The table below lists the minimum direct gap, effective hole mass and effective electron mass of 8 crystals of three elements, as calculated with BLYP in SIESTA 5.4.2. The crystal structures had been relaxed beforehand with another method, PBE. The mean atomic mass is not a result of the calculations. It follows directly from the chemical formula.

| crystal | structure | minimum direct gap (eV) | mean atomic mass (u) | hole mass (mₑ) | electron mass (mₑ) |
|---|---|---|---|---|---|
| TaSbO5 | Pm | 1.366 | 54.67 | 2.2 | 0.4 |
| HfSn3F10 | Pmmm | 2.569 | 51.76 | 2.1 | 0.5 |
| Rb3As5O9 | P31m | 3.164 | 45.59 | 2.0 | 0.6 |
| ScBO3 | R-3c | 4.151 | 20.75 | 1.7 | 1.6 |
| CaZnO2 | Cm | 2.042 | 34.36 | 1.1 | 0.3 |
| Cs3Sb2Cl9 | P321 | 2.542 | 68.66 | 1.0 | 1.1 |
| MgZn4O5 | R3m | 1.232 | 36.58 | 0.6 | 0.2 |
| Zn4CdO5 | R3m | 0.317 | 45.39 | 0.4 | 0.1 |

Looking down the column for effective electron mass, we find the largest value for ScBO3 (1.6 mₑ) and the smallest for Zn4CdO5 (0.1 mₑ). As a rule, though not always, the crystals whose effective electron mass is larger are also those whose minimum direct gap is larger.

The tendency has exceptions. One is TaSbO5, which has a larger effective electron mass than CaZnO2 (0.4 mₑ against 0.3 mₑ) but a minimum direct gap of 1.366 eV, smaller than the 2.042 eV of CaZnO2. Averaged over the 3 crystals that contain zinc, the effective electron mass is 0.2 mₑ. Over the remaining crystals it is 0.8 mₑ.